### Notes on crystals that contain scandium: minimum direct gap and effective hole mass

The table below covers 8 crystals that contain scandium. Its columns give the minimum direct gap and effective hole mass. None of these values was measured. They come from RPBE calculations in SIESTA. We did not relax the structures with the same method. That step was done with PBE. Mean atomic mass comes straight from the chemical formula, not from the calculations.

<table>
<tr><th>crystal</th><th>structure</th><th>mean atomic mass (u)</th><th>minimum direct gap (eV)</th><th>hole mass (mₑ)</th></tr>
<tr><td>ScTaSi2O8</td><td>I-4</td><td>34.2</td><td>3.55</td><td>1.579</td></tr>
<tr><td>ScNbGe2O6</td><td>Amm2</td><td>37.9</td><td>2.90</td><td>0.901</td></tr>
<tr><td>ScInO3</td><td>C2/m</td><td>41.6</td><td>2.90</td><td>2.774</td></tr>
<tr><td>ScNbPb2O6</td><td>Amm2</td><td>64.8</td><td>2.88</td><td>0.655</td></tr>
<tr><td>La2ScTaO7</td><td>Cmmm</td><td>56.0</td><td>2.83</td><td>1.492</td></tr>
<tr><td>ScNbSn2O6</td><td>Amm2</td><td>47.1</td><td>2.43</td><td>0.615</td></tr>
<tr><td>Sc2Al3BN6</td><td>P3m1</td><td>22.1</td><td>2.28</td><td>1.388</td></tr>
<tr><td>Ba2ScNbO6</td><td>Amm2</td><td>50.9</td><td>1.88</td><td>1.721</td></tr>
</table>

ScTaSi2O8 has the largest minimum direct gap in the table, at 3.55 eV. Ba2ScNbO6 has the smallest minimum direct gap, at 1.88 eV. The minimum direct gap and the mean atomic mass do not follow each other in any clear way in this set. Here is a group series: ScNbGe2O6 2.90 eV, ScNbSn2O6 2.43 eV, ScNbPb2O6 2.88 eV. Only one element is swapped, each time for the next one down. The minimum direct gap shows no steady trend.